Computed minimum direct gaps for crystals that contain indium

We computed the minimum direct gaps of 19 crystals that contain indium at the RPBE level in GPAW 26.7.0, and the table gathers the values. Structural relaxation was carried out separately, with PBEsol, ahead of these calculations. The mean atomic mass listed alongside is simply derived from each formula.

| crystal | structure | mean atomic mass (u) | minimum direct gap (eV) |
|---|---|---|---|
| Ga3InAs4 | P-4m2 | 78.0 | 0.306 |
| AlGaInSb3 | Imm2 | 96.1 | 0.353 |
| InP | zinc blende | 72.9 | 0.838 |
| AlGaIn2Se6 | Cm | 80.0 | 0.967 |
| Cs2InAgCl6 | Fm-3m | 70.1 | 1.011 |
| GaIn2P3 | Imm2 | 65.4 | 1.038 |
| In2O3 | Ia-3 | 55.5 | 1.246 |
| AlIn2P3 | P3m1 | 58.3 | 1.379 |
| Al5InAg6O12 | P-31m | 45.4 | 1.483 |
| AlIn2P3 | Imm2 | 58.3 | 1.504 |
| AlGaIn2O6 | Cm | 42.2 | 1.687 |
| Sc2InN3 | C2/m | 41.1 | 1.738 |
| AlInP2 | P3m1 | 50.9 | 1.778 |
| AlIn3O6 | R3 | 46.7 | 2.013 |
| ScAlInN3 | Imm2 | 38.1 | 2.141 |
| AlGa2InO6 | P-3m1 | 37.7 | 2.370 |
| HfIn2GeO7 | Cm | 53.9 | 2.753 |
| AlInO3 | P6_3/mmc | 38.0 | 2.805 |
| ScInSiGeO7 | P1 | 33.9 | 3.572 |

Crystals with a larger minimum direct gap mostly show a lower mean atomic mass, although not every pair need follow this. One exception is given by HfIn2GeO7 and Sc2InN3: the minimum direct gap is larger for HfIn2GeO7 (2.753 eV) than for Sc2InN3 (1.738 eV), while the mean atomic mass is higher for HfIn2GeO7 (53.9 u) than for Sc2InN3 (41.1 u). Averaged over the 8 crystals that contain oxygen, the minimum direct gap is 2.241 eV. For the remaining crystals it is 1.187 eV. The minimum direct gap ranges from 0.306 eV for Ga3InAs4 to 3.572 eV for ScInSiGeO7.